Calculated elastic constant C44, elastic constant C33 and Poisson's ratio for crystals that contain indium

The table below lists 10 crystals that contain indium with their elastic constant C44, elastic constant C33 and Poisson's ratio, all of them calculated with GFN1-xTB in tblite 0.8.0.

\begin{tabular}{lrrrr}
\hline
crystal & structure & C44 (GPa) & C33 (GPa) & Poisson's ratio \\
\hline
AlIn5As2P4 & P3m1 & 17 & 119 & 0.35 \\
InP & wurtzite & 20 & 126 & 0.33 \\
GaIn6P7 & R3m & 24 & 120 & 0.33 \\
AlGa2In3P6 & P31m & 25 & 145 & 0.31 \\
In8AsP7 & R3 & 25 & 119 & 0.32 \\
Al3In4P7 & R3m & 25 & 123 & 0.32 \\
AlGa2In2P5 & R3m & 29 & 134 & 0.30 \\
Ga4InAs4P & I-4 & 37 & 90 & 0.30 \\
AlInP2 & I-42d & 40 & 102 & 0.31 \\
InB3P4 & I-42m & 75 & 190 & 0.28 \\
\hline
\end{tabular}

InB3P4 comes out with the highest elastic constant C44 in the table, 75 GPa, while AlIn5As2P4 has the lowest, 17 GPa. On the whole, the higher the Poisson's ratio, the lower the elastic constant C44, as a rule rather than without fail. An exception is AlInP2: its Poisson's ratio is higher than that of AlGa2In2P5 (0.31 against 0.30), yet its elastic constant C44 is higher (40 GPa against 29 GPa).

These calculations don't tell us whether all of these crystals can actually be made, and some of them exist only on paper.